**Crystals with the Heusler structure that contain copper and their volume per atom and phonon-limited resistivity at 300 K**

We calculated the volume per atom and phonon-limited resistivity at 300 K of 7 crystals with the Heusler structure that contain copper with PBEsol in the unnamed plane-wave code. The results are collected in the table below.

| crystal | volume per atom (Å³) | resistivity from phonons at 300 K (μΩ cm) |
|---|---|---|
| Al2NiCu | 12.23 | 6 |
| Al2CoCu | 12.03 | 10 |
| Al2CuIr | 13.26 | 13 |
| MgScCu2 | 15.68 | 14 |
| ScInCu2 | 15.75 | 14 |
| Ti2CuMo | 14.54 | 17 |
| ZrAlCu2 | 14.69 | 18 |

In general, the phonon-limited resistivity at 300 K is higher where the volume per atom is larger, although there are exceptions. ScInCu2 and ZrAlCu2 do not follow this tendency. ScInCu2 has the larger volume per atom (15.75 Å³ against 14.69 Å³), but its phonon-limited resistivity at 300 K is lower (14 μΩ cm against 18 μΩ cm). The largest volume per atom in the table belongs to ScInCu2 (15.75 Å³), and the smallest to Al2CoCu (12.03 Å³).